**Calculated volume per atom, Fermi velocity and density of states near the Fermi level of crystals that contain niobium**

The table lists the volume per atom, Fermi velocity and density of states near the Fermi level of 7 crystals that contain niobium, calculated with revPBE in VASP.

```
crystal  structure  volume per atom (Å³)  mean Fermi velocity (×10⁵ m/s)  DOS within 0.2 eV of the Fermi level (states/eV per atom)
NbRu        P4/mmm                16.249                            4.39                                                       1.24
Nb2SiC        R-3m                14.556                            4.44                                                       0.71
NbRh        P4/mmm                16.171                            5.84                                                       0.86
NbIr        P4/mmm                16.337                            6.00                                                       0.85
NbGe2       I4/mmm                16.760                            6.79                                                       0.32
NbW      CsCl type                17.169                            7.65                                                       0.63
ZrNbN2      P4/mmm                11.566                            8.30                                                       0.45
```

Crystals with a higher Fermi velocity mostly have a lower density of states near the Fermi level. Compare NbRh with Nb2SiC: Fermi velocity 5.84 ×10⁵ m/s against 4.44 ×10⁵ m/s, density of states near the Fermi level 0.86 states/eV per atom against 0.71 states/eV per atom. The Fermi velocity of NbRh is higher, yet its density of states near the Fermi level is higher. Nearly equal Fermi velocity does not mean nearly equal density of states near the Fermi level. For NbRu and Nb2SiC the Fermi velocity is 4.39 ×10⁵ m/s and 4.44 ×10⁵ m/s, the density of states near the Fermi level 1.24 states/eV per atom and 0.71 states/eV per atom. Of all entries, NbRu has the highest density of states near the Fermi level, at 1.24 states/eV per atom, and NbGe2 the lowest, at 0.32 states/eV per atom.